In w2dynamics 1.1.5 on the bands of Quantum ESPRESSO 7.5, we ran PBEsol+DMFT calculations on 13 crystals of space group Fm-3m. The table holds the resulting maximum lasting d-shell moment and maximum instantaneous d-shell moment. Note the two steps: the structures were relaxed with r2SCAN, and the properties were calculated afterwards with a different method. The DMFT results are for the paramagnetic state at 600 K. The mean atomic mass follows from the formula of each crystal, so it is not a calculated result.

```
crystal	max. lasting moment of a d shell (μB)	mean atomic mass (u)	max. instantaneous moment of a d shell (μB)
Ba2FePbO6	3.7	63.37	3.9
Ba2FeBiO6	3.3	63.55	3.5
HfVF6	3.0	42.93	3.0
Sr2YFeO6	2.9	41.60	3.2
Sr2LuFeO6	2.9	50.20	3.2
Co7W	0.9	74.55	1.7
Nb6AlSnC2	0.2	72.72	1.7
BaSrNb2O6	0.2	50.68	1.5
Ta3Nb	0.1	158.94	1.7
Ta3Ru	0.1	160.98	1.5
AlPd7	0.1	96.49	0.7
In2Ni6C	0.0	65.98	1.0
Sr2ZrPdO6	0.0	46.89	1.1
```

On average, the maximum lasting d-shell moment is 3.2 μB for the 4 crystals that contain iron. For the remaining crystals it is 0.5 μB. On the whole, the maximum instantaneous d-shell moment rises with the maximum lasting d-shell moment: where the maximum lasting d-shell moment is larger, the maximum instantaneous d-shell moment is mostly larger too. Not every pair fits. Take BaSrNb2O6 (maximum lasting d-shell moment 0.2 μB, maximum instantaneous d-shell moment 1.5 μB) and Ta3Nb (maximum lasting d-shell moment 0.1 μB, maximum instantaneous d-shell moment 1.7 μB): BaSrNb2O6 has the larger maximum lasting d-shell moment, yet its maximum instantaneous d-shell moment is smaller.